**Calculated lattice parameter a, Poisson's ratio, Debye temperature and longitudinal speed of sound of crystals with the zinc-blende structure**

Below are 8 crystals with the zinc-blende structure. For each one the lattice parameter a, Poisson's ratio, Debye temperature and longitudinal speed of sound were calculated with WC, using SIESTA.

| crystal | a (Å) | Poisson's ratio | elastic Debye temperature (K) | longitudinal speed of sound (km/s) |
|---|---|---|---|---|
| SiC | 4.382 | 0.16 | 1153.0 | 12.2 |
| SiGe | 5.584 | 0.21 | 456.7 | 6.4 |
| AlAs | 5.711 | 0.27 | 381.7 | 5.8 |
| InN | 5.028 | 0.33 | 353.4 | 5.3 |
| InAs | 6.125 | 0.30 | 237.1 | 4.1 |
| CdO | 5.072 | 0.43 | 210.0 | 4.5 |
| InSb | 6.554 | 0.30 | 194.6 | 3.6 |
| CdTe | 6.505 | 0.37 | 155.2 | 3.3 |

Of all the crystals, InSb has the largest lattice parameter a. It is 6.554 Å. At the other end stands SiC, with 4.382 Å. The lattice parameter a and the longitudinal speed of sound mostly move in opposite ways. A crystal with a larger lattice parameter a usually has a lower longitudinal speed of sound. SiGe has a larger lattice parameter a than InN (5.584 Å against 5.028 Å). Yet its longitudinal speed of sound is higher: 6.4 km/s against 5.3 km/s.